### Table of band gap and volume per atom for crystals that contain gallium

For 12 crystals that contain gallium, the band gap and volume per atom were calculated with MS-PBEl using VASP, and the results are collected below.

```
crystal	structure	band gap (eV)	volume per atom (Å³)
GaInTe2	I4/mcm	0.0	30.72
V2GaC	R-3m	0.0	11.94
NbGaN2	P3m1	0.0	12.55
GaHgTe2	I4/mcm	0.0	28.88
Ti2GaC	R-3m	0.0	13.66
Hf2GaC	R-3m	0.0	16.03
Ga2CuAgTe2Se2	C2	0.3	26.34
Ga2CuAgSe4	I-4	0.3	23.71
Ga2SbP	P-4m2	0.3	24.72
Ga4SbP3	P-43m	0.7	22.62
GaCuS2	I-42d	1.0	18.92
GaP	zinc blende	1.9	20.66
```

The largest volume per atom in the table belongs to GaInTe2 (30.72 Å³), the smallest volume per atom to V2GaC (11.94 Å³). Within these crystals, the band gap gives little guide to the volume per atom. A mean volume per atom of 28.65 Å³ holds for the 3 crystals that contain tellurium, compared with 18.31 Å³ for the remaining ones.